**Computed volume per atom and effective electron mass of selected crystals that contain titanium**

For 11 crystals that contain titanium, volume per atom and effective electron mass were computed at the PBEsol level using CP2K and are summarized in the table.

| crystal | volume per atom (Å³) | electron mass (mₑ) |
|---|---|---|
| TiWO5 (I4mm) | 17.24 | 0.37 |
| HfTiPb2O6 (Amm2) | 13.28 | 0.46 |
| SrTi2PbO6 (Fm-3m) | 12.12 | 0.58 |
| NaLaTiO4 (I4mm) | 12.83 | 0.67 |
| TiSiO4 (Pmn2_1) | 9.18 | 1.13 |
| TiO2 (P3_221) | 19.80 | 1.14 |
| TiS2 (I-42d) | 24.07 | 1.45 |
| TiSiN2O (Cm) | 13.05 | 1.76 |
| TiSiO4 (I4_1md) | 9.18 | 1.79 |
| Ti3SnO8 (P-4) | 23.98 | 1.82 |
| TiSiGeO6 (P2) | 16.87 | 2.68 |

- The largest effective electron mass is found for TiSiGeO6, the smallest effective electron mass for TiWO5.
- Volume per atom varies independently of effective electron mass across the listed crystals, as far as the table shows.
- Effective electron mass is almost the same for TiSiO4 (I4_1md) and Ti3SnO8 (1.79 mₑ, 1.82 mₑ), whereas their volume per atom values are 9.18 Å³ and 23.98 Å³.